# Results for crystals of space group Amm2: density and mean nearest-neighbour distance

For 10 crystals of space group Amm2, the density and mean nearest-neighbour distance were calculated with SevenNet-0 in SevenNet. The results follow. Mean atomic masses are taken from the formulas, not from the calculations.

| crystal | density (g/cm³) | mean nearest-neighbour distance (Å) | mean atomic mass (u) |
|---|---|---|---|
| NbMoO5 | 4.49 | 1.94 | 38.41 |
| ZnPt3S5O | 7.58 | 2.25 | 82.69 |
| Ti3Co2PdGe3 | 7.49 | 2.47 | 65.09 |
| RbLaZr2O6 | 5.59 | 2.21 | 50.28 |
| KLaZr2O6 | 5.13 | 2.20 | 45.64 |
| Sc3BiSe2O4 | 5.85 | 2.31 | 56.58 |
| K2TiTeO6 | 4.49 | 2.05 | 34.97 |
| NaLaZr2O6 | 5.00 | 2.15 | 44.03 |
| Ba2TiRuO6 | 6.46 | 2.14 | 51.96 |
| Al4Co2NiPt | 7.92 | 2.50 | 59.95 |

Crystals with a higher mean atomic mass tend to have a higher density as well. An exception is ZnPt3S5O. With a higher mean atomic mass than Al4Co2NiPt (82.69 u and 59.95 u), it has the lower density (7.58 g/cm³ and 7.92 g/cm³). With a volume per atom of 18.121 Å³ against 12.572 Å³ for Al4Co2NiPt, ZnPt3S5O is the less dense of the two. Its heavier atoms do not offset this. Density is the ratio of mean atomic mass to volume per atom. Replacing one element by the next member of its group raises the density at each step: NaLaZr2O6 5.00 g/cm³, KLaZr2O6 5.13 g/cm³, RbLaZr2O6 5.59 g/cm³.